For 7 crystals of space group P-43m, the band gaps were computed with PBE, using VASP 6.6.1. The results are given in the table. The mean atomic mass in the table is not a result of the calculations. It follows directly from the formula.

| crystal | band gap (eV) | mean atomic mass (u) |
|---|---|---|
| Zn3BeSe4 | 1.8 | 65 |
| Al3BP4 | 1.0 | 27 |
| BaCd3Se4 | 0.8 | 99 |
| Al3BAs4 | 0.5 | 49 |
| Si5N3 | 0.0 | 23 |
| HfWS4 | 0.0 | 82 |
| Al3BSb4 | 0.0 | 72 |

The series Al3BP4 1.0 eV, Al3BAs4 0.5 eV, Al3BSb4 0.0 eV replaces one element by the next one down its group each time. The band gap goes down at each step. Knowing the mean atomic mass of a crystal in this table tells you little about its band gap.